Calculated Debye temperature and formation energy of crystals of 5 elements

What follows is a table of 15 crystals of 5 elements together with their Debye temperature and formation energy. The values are not measured but calculated, using SevenNet-l3i5 as implemented in SevenNet. Of the quantities in the table, only the mean atomic mass is not a calculated result, being given by the formula of each crystal.

| crystal | structure | elastic Debye temperature (K) | mean atomic mass (u) | formation energy (eV/atom) |
|---|---|---|---|---|
| ZnCd2Hg3Te3Se3 | Cm | 142 | 126.0 | -0.35 |
| NaLiTaNbO6 | C2 | 293 | 40.0 | -2.53 |
| Mn2AlInCd2Cu2 | P4mm | 242 | 75.4 | 0.05 |
| RbZn2BO3F2 | R32 | 277 | 34.8 | -2.20 |
| AlInHgTe2Se2 | C2 | 161 | 107.9 | -0.46 |
| ZrHfSiGeO8 | P2 | 549 | 41.5 | -2.80 |
| Al3Ga5Te2Se2S4 | P1 | 202 | 60.7 | -0.55 |
| ScInSiGeO7 | P1 | 499 | 33.9 | -2.39 |
| CaHf4Zn2SnO12 | Immm | 446 | 59.8 | -2.75 |
| NaLiTaNbO6 | R3 | 422 | 40.0 | -2.55 |
| ZrHfSiGeO8 | I-4m2 | 562 | 41.5 | -2.84 |
| V2CoNiSiGe | I2_12_12_1 | 348 | 53.4 | -0.35 |
| Sr2Li2SeSF2 | P4mm | 345 | 42.3 | -2.50 |
| Mg4Hf2SiGeN8 | P1 | 476 | 41.7 | -1.06 |
| TiSi2GeN4O2 | P1 | 575 | 26.5 | -1.42 |

The Debye temperatures range from 142 K for ZnCd2Hg3Te3Se3 up to 575 K for TiSi2GeN4O2. A tendency can be seen between the two properties, in that a higher Debye temperature usually comes with a lower mean atomic mass. The tendency does not hold everywhere. Compared with RbZn2BO3F2, CaHf4Zn2SnO12 has the higher Debye temperature (446 K against 277 K) but a mean atomic mass that is higher, 59.8 u against 34.8 u. Mg4Hf2SiGeN8 and NaLiTaNbO6 (C2) form another such case. The Debye temperature of Mg4Hf2SiGeN8 (476 K) is higher than that of NaLiTaNbO6 (C2) (293 K), and still the mean atomic mass of Mg4Hf2SiGeN8 is higher, at 41.7 u compared with 40.0 u. Averaged over the 3 crystals that contain tellurium, the Debye temperature comes to 168 K, compared with 420 K for the remainder.

A calculation of this kind cannot decide whether a crystal can be made, and some of the crystals here exist only on paper.